## Crystals of four elements: calculated longitudinal speed of sound, transverse speed of sound and Poisson's ratio

We begin with a table of 12 crystals of four elements. It shows the longitudinal speed of sound, transverse speed of sound and Poisson's ratio of each crystal, calculated in MACE with MACE-MPA-0.

```
crystal            longitudinal speed of sound (km/s)  transverse speed of sound (km/s)  Poisson's ratio
Al2Ga3InSb6 (Cm)                                2.926                             1.523           0.3143
Tl2CdSe2O6 (R-3m)                               3.191                             1.429           0.3747
Pd3Rh3Bi5Sb (Cm)                                3.480                             1.650           0.3550
Mn2CdFe4Pb (R-3m)                               3.932                             1.678           0.3887
NiAu2PdSi4 (Pm)                                 4.219                             1.889           0.3747
Mn2FeCu4Pt (Pmm2)                               4.805                             2.472           0.3200
Hf2InCuO6 (R3)                                  5.015                             2.456           0.3422
TaNb3Sb2As2 (Cm)                                5.434                             2.988           0.2834
HfTa3NbC5 (Cm)                                  5.467                             2.369           0.3844
Mg2SiSnP4 (C2)                                  6.296                             3.093           0.3409
TiTaV2O8 (Pm)                                   6.300                             2.803           0.3766
TaNb2CN2 (P-3m1)                                6.674                             2.921           0.3815
```

Among these crystals, the longitudinal speed of sound is highest for TaNb2CN2 and lowest for Al2Ga3InSb6, with values of 6.674 km/s and 2.926 km/s respectively. When we compare longitudinal speed of sound and transverse speed of sound, we find that the two tend to rise together: a higher longitudinal speed of sound mostly goes with a higher transverse speed of sound. The tendency does not hold for every pair. Compare HfTa3NbC5 and Mn2FeCu4Pt: HfTa3NbC5 has the higher longitudinal speed of sound (5.467 km/s against 4.805 km/s), while its transverse speed of sound is lower (2.369 km/s against 2.472 km/s).